The following table holds calculated density of states near the Fermi level and formation energy for 9 crystals of space group C2/m. The calculations used PBEsol and were run in SIESTA. Mean atomic masses are given by the formula of each crystal and are not calculated results.

```
crystal      DOS within 0.2 eV of the Fermi level (states/eV per atom)  formation energy (eV/atom)  mean atomic mass (u)
NiCu6                                                             0.43                      0.0109                  62.9
TiTa2NbC4                                                         0.32                     -0.8143                  68.8
Ti4CN3                                                            0.36                     -1.9050                  30.7
Ni4Pd                                                             1.65                      0.0433                  68.2
InNi2                                                             0.84                      0.0421                  77.4
NiCu3Ag2                                                          0.45                      0.1740                  77.5
Fe2CoNi3Pd2                                                       0.74                     -0.0017                  69.9
Cd2Au3                                                            0.26                     -0.1758                 163.1
Cu2Pt                                                             0.46                     -0.1039                 107.4
```

Crystals with a higher formation energy tend to have a higher density of states near the Fermi level as well, though not without exception. Compare NiCu6 and Cu2Pt: the first has the higher formation energy, 0.0109 eV/atom against -0.1039 eV/atom, but its density of states near the Fermi level is lower, 0.43 states/eV per atom against 0.46 states/eV per atom. The highest formation energy in the table belongs to NiCu3Ag2, the lowest formation energy to Ti4CN3.